Calculated elastic constant C11 and Debye temperature of crystals that contain indium

The table collects the calculated elastic constant C11 and Debye temperature of 14 crystals that contain indium, obtained with PBEsol+D3 as implemented in SIESTA. The column of mean atomic masses is given by the formula of each crystal rather than by the calculations.

\begin{tabular}{lrrr}
\hline
crystal & mean atomic mass (u) & C11 (GPa) & elastic Debye temperature (K) \\
\hline
MgGaInSe4 (R3m) & 74.96 & 77.49 & 168.55 \\
InSb (zinc blende) & 118.29 & 63.36 & 194.11 \\
In2HgS4 (I-4) & 79.78 & 49.93 & 203.72 \\
AlInBiP (P3m1) & 95.44 & 88.34 & 225.24 \\
InAs (zinc blende) & 94.87 & 80.00 & 233.46 \\
AlInSbP (P3m1) & 73.63 & 103.44 & 279.09 \\
InP (zinc blende) & 72.90 & 93.53 & 291.64 \\
Ga3InAs4 (P-43m) & 77.96 & 104.04 & 302.31 \\
LiInS2 (R-3m) & 46.47 & 131.65 & 393.55 \\
ZnIn2O4 (spinel) & 51.29 & 218.40 & 426.02 \\
ZnIn2SnO6 (R3) & 50.97 & 283.30 & 430.15 \\
LiInO2 (R-3m) & 38.44 & 243.70 & 456.58 \\
MgGaInO4 (R3m) & 38.98 & 231.49 & 474.11 \\
AlGaIn2O6 (P-6m2) & 42.23 & 273.35 & 531.31 \\
\hline
\end{tabular}

Crystals with a higher elastic constant C11 tend to have a higher Debye temperature as well. An exception to this tendency is provided by MgGaInSe4 and In2HgS4: MgGaInSe4 has the higher elastic constant C11 of the two (77.49 GPa against 49.93 GPa), yet its Debye temperature (168.55 K) is lower than that of In2HgS4 (203.72 K). Values of the elastic constant C11 range from 49.93 GPa for In2HgS4 to 283.30 GPa for ZnIn2SnO6.